Here we look at 7 point defects in crystals that contain phosphorus. For each one, the table gives the maximum atomic spin moment and maximum gap near the Fermi level as calculated with HSE06 using VASP. The structures used here were relaxed beforehand with a different method, PBEsol.

```
crystal     crystal structure                                                                defect  max. spin moment of an atom (μB)  max. gap near the Fermi level (eV)
CaFeP2O7                  P-1                                      O interstitial, cell of 45 atoms                              4.07                                1.39
Al2AsP                    R3m  Ge-doped, +1.2% biaxial strain in the (0001) plane, cell of 28 atoms                              0.22                                1.31
AlP               zinc blende                                          Al vacancy, cell of 31 atoms                              0.28                                1.08
Al7AsP6                    Cm                            Al vacancy (site 3 of 7), cell of 41 atoms                              0.28                                1.04
Al8Sb3AsP4                R3m                      Al-on-P antisite (site 2 of 2), cell of 32 atoms                              0.00                                0.72
AlGaSbP                  P3m1                                                              11.1% Hg                              0.17                                0.53
In5As2P3                  R3m                            In vacancy (site 3 of 5), cell of 29 atoms                              0.14                                0.41
```

As a general pattern, the maximum gap near the Fermi level tends to be larger where the maximum atomic spin moment is larger. Some crystals may not follow it. Looking closely, the Al vacancy in Al7AsP6 and Ge-doped Al2AsP do not fit the pattern. The maximum atomic spin moment is 0.28 μB for the Al vacancy in Al7AsP6 and 0.22 μB for Ge-doped Al2AsP, while the maximum gap near the Fermi level is 1.04 eV for the Al vacancy in Al7AsP6 and 1.31 eV for Ge-doped Al2AsP, so the maximum gap near the Fermi level of the Al vacancy in Al7AsP6 is smaller.